Table of bulk modulus, shear modulus and transverse speed of sound for crystals of space group Pm

Listed below are the calculated bulk modulus, shear modulus and transverse speed of sound of 7 crystals of space group Pm. All values come from PET-OMat-S calculations carried out in UPET.

```
crystal       bulk modulus (GPa)  shear modulus (GPa)  transverse speed of sound (km/s)
PdRu3Ge4                   164.3                 74.8                             2.811
TiTaSiGe                   158.7                 74.8                             2.937
Al2GaInSe2S4                25.1                 12.3                             1.899
Fe9CoPdPt                  163.4                 56.8                             2.445
HfTiN                      191.9                117.5                             3.514
Cs7K5In2As6                  9.3                  4.5                             1.132
Nb2Mo2SeS5                  80.2                 52.2                             3.014
```

Among these crystals, the transverse speed of sound of HfTiN is the highest, at 3.514 km/s. That of Cs7K5In2As6 is the lowest, at 1.132 km/s. In most cases, the crystals with a higher transverse speed of sound are also those with a higher shear modulus. An exception is found in Nb2Mo2SeS5 and PdRu3Ge4: although the transverse speed of sound of Nb2Mo2SeS5 is higher (3.014 km/s against 2.811 km/s), its shear modulus is lower than that of PdRu3Ge4 (52.2 GPa against 74.8 GPa).